### Densities of states near the Fermi level of crystals of space group P-6m2

Here are 7 crystals of space group P-6m2 with their densities of states near the Fermi level. The values come from r2SCAN calculations run in VASP. The crystal structures were relaxed with rev-vdW-DF2 beforehand. The mean atomic mass is simply taken from each formula and isn't part of the calculated results.

| crystal | DOS within 0.2 eV of the Fermi level (states/eV per atom) | mean atomic mass (u) |
|---|---|---|
| ReTeS | 0.8 | 115 |
| WSbCl | 0.6 | 114 |
| TaMoTe2Se2 | 0.5 | 115 |
| ReMoTe2Se2 | 0.4 | 116 |
| NbWS4 | 0.4 | 67 |
| BeSiP2 | 0.4 | 25 |
| MoSnTe4 | 0.3 | 121 |

Of all the crystals here, MoSnTe4 has the lowest density of states near the Fermi level, 0.3 states/eV per atom, and ReTeS the highest, 0.8 states/eV per atom. Density of states near the Fermi level and mean atomic mass show no clear connection in this set of crystals. A similar mean atomic mass doesn't mean a similar density of states near the Fermi level. ReTeS has 115 u and ReMoTe2Se2 has 116 u, but their density of states near the Fermi level comes out at 0.8 states/eV per atom and 0.4 states/eV per atom.